### Calculated minimum direct gap and effective electron mass for crystals of three elements

This table holds calculated minimum direct gap and effective electron mass for 17 crystals of three elements. The method was r2SCAN, and the program was the unnamed code.

| crystal | structure | minimum direct gap (eV) | electron mass (mₑ) |
|---|---|---|---|
| Lu2Si2O7 | P2_1/m | 5.8 | 0.444 |
| La5YO9 | Cm | 4.4 | 1.331 |
| Mg2Nb2O7 | C2/m | 4.0 | 2.010 |
| Sr3Sn2O7 | I4/mmm | 3.4 | 0.342 |
| ZrTiO4 | Pmmn | 2.7 | 1.023 |
| Al2AsP | R3m | 2.6 | 0.320 |
| InBiF4 | Cmmm | 2.0 | 0.698 |
| HfGeO4 | P-4m2 | 1.8 | 0.295 |
| ZrSi3O8 | P2/m | 1.8 | 0.912 |
| Rb5AgTe3 | P-62m | 1.5 | 0.286 |
| Ge2SnN4 | R3m | 1.5 | 0.160 |
| Y3In2N5 | Immm | 1.3 | 0.174 |
| Al5Sb2P3 | R3m | 0.9 | 0.360 |
| Al7Sb6As | R3m | 0.8 | 0.166 |
| Zn5Te3S2 | R3m | 0.8 | 0.163 |
| AlGa2Sb3 | I-4m2 | 0.8 | 0.054 |
| GeSn5N8 | I-4 | 0.7 | 0.105 |

As a rule, though not in every case, the crystals with a larger effective electron mass also have a larger minimum direct gap. The tendency fails for ZrSi3O8 and Sr3Sn2O7: effective electron mass 0.912 mₑ against 0.342 mₑ, minimum direct gap 1.8 eV against 3.4 eV. The crystal with the larger effective electron mass, ZrSi3O8, has the smaller minimum direct gap.

ZrTiO4 and Lu2Si2O7 are also an exception: ZrTiO4 has the larger effective electron mass (1.023 mₑ against 0.444 mₑ), yet its minimum direct gap is smaller (2.7 eV against 5.8 eV). The minimum direct gap averages 3.4 eV among the 7 crystals that contain oxygen and 1.3 eV among the rest.